### Mean nearest-neighbour distance and surface energy across films with (11-20) faces that contain carbon

For 11 films with (11-20) faces that contain carbon, the mean nearest-neighbour distance and surface energy were calculated with SevenNet-l3i5. The calculations were run in SevenNet, and the results are collected in the table below.

<table>
<tr><th>crystal</th><th>crystal structure</th><th>film</th><th>mean nearest-neighbour distance (Å)</th><th>surface energy (J/m²)</th></tr>
<tr><td>Zr2InC(11-20)</td><td>P6_3/mmc</td><td>6.7 Å</td><td>2.38</td><td>1.44</td></tr>
<tr><td>AlInTeC(11-20)</td><td>R3m</td><td>5.4 Å</td><td>2.23</td><td>0.56</td></tr>
<tr><td>Hf4C3N(11-20)</td><td>R-3m</td><td>8.2 Å</td><td>2.20</td><td>3.02</td></tr>
<tr><td>In2CO(11-20)</td><td>P3m1</td><td>5.5 Å</td><td>2.14</td><td>0.99</td></tr>
<tr><td>HfWC(11-20)</td><td>P3m1</td><td>7.7 Å</td><td>2.11</td><td>2.92</td></tr>
<tr><td>Al2TeC(11-20)</td><td>R3m</td><td>10.8 Å</td><td>2.08</td><td>0.46</td></tr>
<tr><td>ZrVWC2(11-20)</td><td>R3m</td><td>6.2 Å</td><td>2.04</td><td>3.03</td></tr>
<tr><td>NbVC(11-20)</td><td>P3m1</td><td>6.0 Å</td><td>2.01</td><td>2.94</td></tr>
<tr><td>WSiC2(11-20)</td><td>P6_3mc</td><td>7.8 Å</td><td>1.90</td><td>2.61</td></tr>
<tr><td>TiSiC2(11-20)</td><td>R3m</td><td>4.8 Å</td><td>1.88</td><td>1.81</td></tr>
<tr><td>BaMgC2O6(11-20)</td><td>R-3m</td><td>5.0 Å</td><td>1.50</td><td>0.70</td></tr>
</table>

Knowing the mean nearest-neighbour distance of a crystal in this table says little about its surface energy. A mean surface energy of 2.85 J/m² is found for the 3 crystals that contain tungsten. The rest of the table gives a mean of 1.49 J/m².